# Computed substitution energy and maximum gap near the Fermi level of bromine-doped crystals

Calculations with r2SCAN, run in VASP, gave the substitution energy and maximum gap near the Fermi level of 7 bromine-doped crystals, which are listed in the table.

\begin{tabular}{lrrrr}
\hline
crystal & crystal structure & defect & substitution energy (eV) & max. gap near the Fermi level (eV) \\
\hline
CuCl & zinc blende & Br-doped, cell of 32 atoms & 0.2 & 0.957 \\
CdCl2 & – & Br-doped, sheet, cell of 36 atoms & 0.3 & 4.554 \\
CaCl2 & Pnnm & Br-doped, cell of 24 atoms & 0.5 & 5.750 \\
Cd3TeSeS & P3m1 & Br-doped, cell of 36 atoms & 0.7 & 0.347 \\
ZnHgS2 & Cm & Br-doped, cell of 36 atoms & 0.7 & 0.765 \\
La2O3 & P-3m1 & Br-doped, cell of 45 atoms & 6.4 & 3.830 \\
BeO & P4\_2/mnm & Br-doped, cell of 64 atoms & 12.1 & 7.365 \\
\hline
\end{tabular}

The maximum gap near the Fermi level ranged from 0.347 eV for Br-doped Cd3TeSeS to 7.365 eV for Br-doped BeO, so these two crystals had the smallest and the largest maximum gap near the Fermi level in the set. Comparing the substitution energy with the maximum gap near the Fermi level gave no clear pattern for the crystals in the table.

The defect energies were for neutral defects, with atoms added or removed by exchange with the pure elements.